Using UPET, I obtained the shear modulus and longitudinal speed of sound of 8 crystals of space group Pm at the PET-OMat-S level. These calculated values are listed in the table. The mean atomic mass column requires no calculation, as it is determined by the formula of each crystal.

| crystal | mean atomic mass (u) | shear modulus (GPa) | longitudinal speed of sound (km/s) |
|---|---|---|---|
| Zr2HfNbSi4 | 70.77 | 96 | 6.36 |
| VSiC2 | 25.76 | 73 | 8.67 |
| Ti3IrSi4 | 56.02 | 69 | 6.23 |
| Fe3NiSb3As5 | 80.51 | 55 | 4.76 |
| Al5Ga3In2Sb10 | 89.57 | 25 | 4.02 |
| ZrCu2PbSe4 | 92.67 | 25 | 3.74 |
| CaY2Te3Se | 97.09 | 22 | 3.64 |
| AlInAg2Se4 | 84.18 | 13 | 3.40 |

Crystals with a higher longitudinal speed of sound tend to have a higher shear modulus as well, although the trend is not strict. I find a departure from this tendency in VSiC2 and Zr2HfNbSi4. The longitudinal speed of sound is 8.67 km/s for VSiC2 and 6.36 km/s for Zr2HfNbSi4, so it is higher for VSiC2, yet the shear modulus of VSiC2, 73 GPa, is lower than the 96 GPa of Zr2HfNbSi4. Splitting the table, the 3 crystals that contain silicon average 7.09 km/s in longitudinal speed of sound, while the others average 3.91 km/s.